# Calculated Fermi velocity and volume per atom for a set of crystals of two elements

For 10 crystals of two elements, the Fermi velocity and volume per atom given here were obtained from calculations with mBEEF, performed in VASP.

```
crystal    structure  mean Fermi velocity (×10⁵ m/s)  volume per atom (Å³)
WMo3            Immm                            7.49                 15.39
NbAs         WC type                            3.53                 17.04
TaSn     zinc blende                            3.02                 30.23
Hf2C            R-3m                            3.98                 15.93
VW3            Fm-3m                            7.64                 14.83
GaPt       CsCl type                            8.53                 14.47
Zr2C            R-3m                            3.99                 17.17
NbMo3           Immm                            7.35                 15.85
TaP          WC type                            3.89                 15.40
AgPt       CsCl type                            3.26                 15.87
```

The Fermi velocity ranges from 3.02 ×10⁵ m/s for TaSn to 8.53 ×10⁵ m/s for GaPt. The volume per atom and the Fermi velocity vary largely in opposite directions: a larger volume per atom usually coincides with a lower Fermi velocity. A counterexample is provided by Zr2C and AgPt. With a volume per atom of 17.17 Å³, Zr2C exceeds the 15.87 Å³ of AgPt in this respect, yet its Fermi velocity is higher: 3.99 ×10⁵ m/s, as opposed to 3.26 ×10⁵ m/s for AgPt. With volumes per atom of 15.85 Å³ and 15.87 Å³, NbMo3 and AgPt are nearly alike in this respect. Their Fermi velocities, however, are 7.35 ×10⁵ m/s and 3.26 ×10⁵ m/s respectively.